For 8 crystals of space group I4/mmm, the table gives the volumes per atom. The calculations used r2SCAN as implemented in the unnamed code. The mean atomic mass is not a calculated result. It follows from the formula.

| crystal | volume per atom (Å³) | mean atomic mass (u) |
|---|---|---|
| WSi2 | 13.415 | 80 |
| Ti2Mo | 16.439 | 64 |
| Sr3V2O7 | 12.267 | 40 |
| Al4CoNiRu2 | 12.469 | 53 |
| HfNi2Si2 | 13.343 | 70 |
| In | 26.250 | 115 |
| Bi2SeO2 | 18.612 | 106 |
| V2Mo | 13.948 | 66 |

At 26.250 Å³, the volume per atom of In is the largest in the set. The volume per atom of Sr3V2O7 is the smallest, at 12.267 Å³. The mean atomic mass tends to be higher in crystals whose volume per atom is larger. An exception is Ti2Mo. Its volume per atom is larger than that of WSi2 (16.439 Å³ against 13.415 Å³), but its mean atomic mass is lower: 64 u against 80 u.